Calculated values of maximum gap near the Fermi level and maximum atomic spin moment, point defects in crystals that contain titanium

For 17 point defects in crystals that contain titanium, the maximum gap near the Fermi level and maximum atomic spin moment were calculated with PBE in GPAW. The results are given below. All structures had previously been relaxed with PBEsol.

| crystal | crystal structure | defect | max. gap near the Fermi level (eV) | max. spin moment of an atom (μB) |
|---|---|---|---|---|
| TiPtSn | half-Heusler | V-doped, cell of 24 atoms | 0.404 | 1.287 |
| HfTiO4 | F-43m | Ag-doped, cell of 24 atoms | 3.603 | 0.879 |
| SrLiTiH6 | F-43m | Sn-doped, cell of 36 atoms | 1.361 | 0.822 |
| TiSi2O6 | C222 | Ti vacancy, cell of 35 atoms | 3.228 | 0.514 |
| TiSiN2O | Cc | 25% Cl | 2.208 | 0.402 |
| Ti3PbO8 | Cmmm | Ti vacancy (site 1 of 2), cell of 23 atoms | 1.225 | 0.370 |
| CaTi4P6O24 | R-3 | Ti vacancy (site 1 of 2), cell of 34 atoms | 2.338 | 0.344 |
| Ti3SiO8 | P-4m2 | N-doped, cell of 24 atoms | 2.019 | 0.273 |
| TiO2 | P4_2/mnm | 25% Ta, −1% biaxial strain in the (001) plane | 2.255 | 0.270 |
| BaSrTi2O6 | R3m | 16.7% N | 0.610 | 0.269 |
| BaTi2PbO6 | Pmm2 | 8.33% N | 0.940 | 0.257 |
| Mg2TiSiO6 | R3 | Bi-doped, cell of 40 atoms | 1.523 | 0.171 |
| TiPbBi2O6 | R3 | Li interstitial, cell of 31 atoms | 0.826 | 0.117 |
| TiSiO4 | P2 | Al-doped, cell of 36 atoms | 3.708 | 0.090 |
| Hf3TiO8 | I-42m | La-doped, cell of 24 atoms | 3.304 | 0.083 |
| TiSiC2 | P6_3mc | Sc-doped, cell of 32 atoms | 1.097 | 0.081 |
| Hf2TiVO8 | Cm | 12.5% N | 1.715 | 0.000 |

At 3.708 eV, the maximum gap near the Fermi level of Al-doped TiSiO4 is the largest in the set. The maximum gap near the Fermi level of V-doped TiPtSn, 0.404 eV, is the smallest. The maximum atomic spin moment and the maximum gap near the Fermi level show no clear relation in this table. The maximum atomic spin moment is almost equal for TiO2 with 25% Ta and BaSrTi2O6 with 16.7% N, at 0.270 μB and 0.269 μB. Their maximum gap near the Fermi level differs clearly, with 2.255 eV against 0.610 eV.